For 6 crystals that contain arsenic we calculated the Poisson's ratio, estimated Vickers hardness and elastic constant C11 with PET-OMat-S, using UPET, and the results are collected in the following table.

```
crystal    structure  Poisson's ratio  estimated Vickers hardness (GPa)  C11 (GPa)
AlInAs2         P3m1           0.2661                                 5         98
B4AsP3         I-42m           0.1307                                21        296
In5SbAs3P        R3m           0.2820                                 4         81
Al4Sb3As       P-43m           0.2550                                 5         79
Al2InAsN2      I-4m2           0.3037                                 8        159
Al3Ga4As7        R3m           0.2409                                 6        122
```

On the whole, the estimated Vickers hardness goes up with the elastic constant C11: where the elastic constant C11 is higher, the estimated Vickers hardness tends to be higher too. The tendency does not hold everywhere. Compare In5SbAs3P and Al4Sb3As: the elastic constant C11 is 81 GPa for In5SbAs3P and 79 GPa for Al4Sb3As, while the estimated Vickers hardness is 4 GPa for In5SbAs3P and 5 GPa for Al4Sb3As, so the estimated Vickers hardness of In5SbAs3P is lower.